For 15 barium-doped crystals, we calculated the distance to the site's neighbours, substitution energy, change in volume per atom and gap between filled and empty levels with r2SCAN, using the unnamed code, and collect the results in the following table.

```
crystal   crystal structure                                                               defect  mean distance to neighbours (Å)  substitution energy (eV)  change in volume (%)  gap between filled and empty levels (eV)
CaPdBN               P4/nmm                                           Ba-doped, cell of 64 atoms                            2.776                       1.2                   1.4                                     0.000
Na2Ge3P3               C2/m                                           Ba-doped, cell of 32 atoms                            3.467                      -0.4                   2.5                                     0.000
KMgP                   Cmme  Ba-doped, −4.5% biaxial strain in the (110) plane, cell of 24 atoms                            3.511                       0.6                   0.3                                     0.000
Y2O3                   Ia-3                                           Ba-doped, cell of 40 atoms                            2.580                       5.7                   2.6                                     0.000
Cs3RbF4               Pm-3m                                           Ba-doped, cell of 32 atoms                            2.619                       0.4                   3.6                                     0.000
KPd2O3                 R-3m                                           Ba-doped, cell of 48 atoms                            2.692                      -1.8                   0.5                                     0.000
LaN3O6                  R3m                                           Ba-doped, cell of 50 atoms                            2.814                       3.0                   2.7                                     0.000
SrGa2Te4               Cccm                                           Ba-doped, cell of 28 atoms                            3.593                      -0.4                   1.7                                     0.807
SrC2                 I4/mmm                                           Ba-doped, cell of 24 atoms                            3.016                       0.4                   2.7                                     1.998
SrTe              rock salt                                           Ba-doped, cell of 32 atoms                            3.433                       0.0                   1.1                                     2.156
SrSiO3     cubic perovskite                                           Ba-doped, cell of 40 atoms                            2.643                       1.5                   1.4                                     3.563
MgO2                   Pa-3                                           Ba-doped, cell of 48 atoms                            2.539                       1.9                   5.0                                     3.966
SrMoO4               I4_1/a                                           Ba-doped, cell of 48 atoms                            2.701                       0.2                   1.8                                     4.193
ZrO2               P4_2/nmc                                           Ba-doped, cell of 48 atoms                            2.582                       6.9                   3.5                                     4.264
SrHfO3               I4/mcm                                           Ba-doped, cell of 40 atoms                            2.828                       0.1                   0.8                                     4.643
```

The distance to the site's neighbours hardly distinguishes Ba-doped LaN3O6 (2.814 Å) from Ba-doped SrHfO3 (2.828 Å), but the gap between filled and empty levels does: 0.000 eV against 4.643 eV. The gap between filled and empty levels does not follow the distance to the site's neighbours in any obvious way here. For the 6 crystals that contain strontium, the mean gap between filled and empty levels comes to 2.893 eV. The other crystals give a mean of 0.914 eV.

Each defect is neutral, and its energy is computed for atoms exchanged with the pure elements.